# Degree of spin polarisation near the Fermi level, net spin moment per atom and density of states near the Fermi level of crystals of space group Cmmm

Listed here are 15 crystals of space group Cmmm together with their degree of spin polarisation near the Fermi level, net spin moment per atom and density of states near the Fermi level, each obtained from an LAK calculation in VASP 6.6.1. All structures used here had first been relaxed with PBE.

```
crystal,degree of spin polarisation (%),net moment per atom (μB),DOS within 0.2 eV of the Fermi level (states/eV per atom)
FeNiPdPt,57.06,1.16,0.690
FeNi2,63.54,1.51,0.655
Fe4Co3Pt,60.16,2.32,0.630
Fe2NiPt,58.64,1.78,0.587
Fe5Ni3,57.22,2.07,0.567
FeRu,18.59,2.16,0.567
LiFeH4,86.34,0.32,0.375
Fe5Co3,38.98,2.42,0.368
NbVO4,93.48,0.33,0.359
NbRuO4,71.23,0.20,0.340
VWO4,73.30,0.37,0.268
MnWO4,55.72,0.74,0.233
VCrS2O2,69.55,0.50,0.230
MnCrO4,99.97,0.17,0.204
TaCrS2O2,40.37,0.47,0.204
```

Of all entries, MnCrO4 has the smallest net spin moment per atom at 0.17 μB, and Fe5Co3 the largest at 2.42 μB. Crystals with a larger net spin moment per atom mostly have a lower degree of spin polarisation near the Fermi level. Fe4Co3Pt goes against this trend. Its net spin moment per atom is larger than that of TaCrS2O2, 2.32 μB against 0.47 μB. Yet its degree of spin polarisation near the Fermi level is higher, 60.16 % against 40.37 %. For the 8 crystals in the table that contain iron, the mean net spin moment per atom comes to 1.72 μB. The remaining crystals have a mean of 0.40 μB.